Calculated values of effective hole mass and effective electron mass for a set of crystals of three elements

For this table we calculated the effective hole mass and effective electron mass of 9 crystals of three elements, using GLLB-SC as implemented in GPAW. Before these calculations, the crystal structures had been relaxed with PBE. The mean atomic mass column needs no calculation of its own, since the formula fixes it.

| crystal | structure | mean atomic mass (u) | hole mass (mₑ) | electron mass (mₑ) |
|---|---|---|---|---|
| Ge2N2O | Imm2 | 37.9 | 1.7 | 0.34 |
| SiGeO4 | Cmmm | 27.5 | 1.6 | 0.37 |
| MgZn2O3 | P3m1 | 33.8 | 1.1 | 0.32 |
| ScBN2 | Pna2_1 | 20.9 | 1.1 | 1.07 |
| TiSi5C6 | P3m1 | 21.7 | 0.9 | 0.64 |
| Zn5CdS6 | P3m1 | 52.6 | 0.6 | 0.20 |
| Si7PbC8 | P3m1 | 31.2 | 0.6 | 0.46 |
| Sc2GeS4 | I-4m2 | 41.5 | 0.2 | 0.50 |
| Si5Ge6Sn | P-4m2 | 57.9 | 0.1 | 0.30 |

As a rule of thumb for this set, the larger the effective electron mass, the lower the mean atomic mass, with some exceptions. One exception is Sc2GeS4. Its effective electron mass is larger than that of SiGeO4 (0.50 mₑ against 0.37 mₑ), yet its mean atomic mass is higher (41.5 u against 27.5 u). The largest effective electron mass in this set belongs to ScBN2 (1.07 mₑ). The smallest belongs to Zn5CdS6 (0.20 mₑ).